We calculated the densities of states near the Fermi level of 8 crystals of space group P4/mmm with RPBE in SIESTA. The results are collected in the table below. Before these calculations, the structures had been relaxed with PBE, which is a different method. The column with the mean atomic mass was not calculated. It is obtained from the formula of each crystal.

```
crystal    mean atomic mass (u)  DOS within 0.2 eV of the Fermi level (states/eV per atom)
NbPb2BiO6                  81.2                                                        0.2
GaCu6Pt                    80.8                                                        0.3
LaYTi2O6                   42.0                                                        0.4
V2BC                       31.2                                                        0.5
ZrCrRu2                    86.3                                                        1.0
Cr6IrRuN2                  63.3                                                        1.3
Cr6CoRuN2                  50.0                                                        1.3
Cr6RhRuN2                  54.4                                                        1.3
```

Knowing the density of states near the Fermi level of a crystal in this table does not tell us much about its mean atomic mass. For the 4 crystals that contain ruthenium, the mean density of states near the Fermi level is 1.2 states/eV per atom, compared with 0.3 states/eV per atom for the others.